## Calculated values of shear modulus and elastic constant C11 for crystals that contain lanthanum

This brief records the shear modulus and elastic constant C11 calculated for 14 crystals that contain lanthanum. All values came from PBEsol calculations run in the unnamed plane-wave code.

| crystal | shear modulus (GPa) | C11 (GPa) |
|---|---|---|
| Ca3La3Cd2 (R-3m) | 10.5 | 49.65 |
| La6InAg (P-6m2) | 13.3 | 64.63 |
| LaCd (CsCl type) | 18.2 | 58.05 |
| LaN (wurtzite) | 19.9 | 132.25 |
| LaRuC (P4/nmm) | 34.6 | 171.20 |
| LaGa3 (Cu3Au type) | 35.9 | 117.38 |
| LaGa2N3 (P-3m1) | 37.7 | 223.58 |
| La2O3 (P-4m2) | 38.9 | 168.79 |
| LaLuO3 (P-6m2) | 39.3 | 144.67 |
| KLaMoO4 (P4/nmm) | 43.8 | 203.77 |
| LaP (rock salt) | 46.3 | 180.42 |
| LaCd2Ru2B (P4/mmm) | 63.5 | 271.79 |
| La2CoO4 (I4/mmm) | 67.5 | 270.71 |
| LaAl2N3 (P-3m1) | 72.7 | 241.46 |

A higher elastic constant C11 tended to go with a higher shear modulus. LaRuC (elastic constant C11 171.20 GPa, shear modulus 34.6 GPa) and LaLuO3 (elastic constant C11 144.67 GPa, shear modulus 39.3 GPa) did not fit: the crystal with the higher elastic constant C11 had the lower shear modulus. Of all entries, LaAl2N3 gave the highest shear modulus (72.7 GPa) and Ca3La3Cd2 the lowest (10.5 GPa).